## Results for crystals of space group Pm: formation energy and mean nearest-neighbour distance

For this sheet I ran PBEsol calculations in VASP on 17 crystals of space group Pm. The table gives the resulting formation energy and mean nearest-neighbour distance. I obtained the mean atomic mass from the formula of each crystal, not from the calculations.

```
crystal        mean atomic mass (u)  formation energy (eV/atom)  mean nearest-neighbour distance (Å)
CsRbGe2I6                       113                     -0.9700                                2.964
In2CuAg5                        104                     -0.0336                                2.835
MgCdHg2Te4                      131                     -0.3571                                2.803
Ca2BrCl3                         44                     -2.3755                                2.745
Mg2Hg2Te3Se                     114                     -0.5000                                2.703
Al4Ga3In3Sb10                    94                     -0.0856                                2.680
Cu3AgRh2                         84                      0.1025                                2.577
Zn2Hg4Te3Se2S                   125                     -0.2574                                2.571
Ni3Cu3Sn2                        76                     -0.1329                                2.540
Nb3IrSi4                         73                     -0.5186                                2.487
Al3GaSb2AsP                      63                     -0.2488                                2.468
Fe3Co3Ni5Pt                      69                     -0.0758                                2.433
TiV3Co3PdSi4                     50                     -0.6941                                2.333
Al3Ga3As5N                       57                     -0.3750                                2.272
Zr4HfAlN6                        55                     -1.7867                                2.180
Nb3GeSnC3                        63                      0.3905                                2.139
YScAlGaN4                        36                     -1.3021                                1.971
```

In most cases, the crystal with the larger mean nearest-neighbour distance also has the higher mean atomic mass. One counterexample is Ca2BrCl3 compared with Nb3IrSi4. Its mean nearest-neighbour distance is larger (2.745 Å versus 2.487 Å), while its mean atomic mass is lower (44 u versus 73 u). Among these crystals, the mean nearest-neighbour distance of CsRbGe2I6 is largest, at 2.964 Å, while that of YScAlGaN4 is smallest, at 1.971 Å.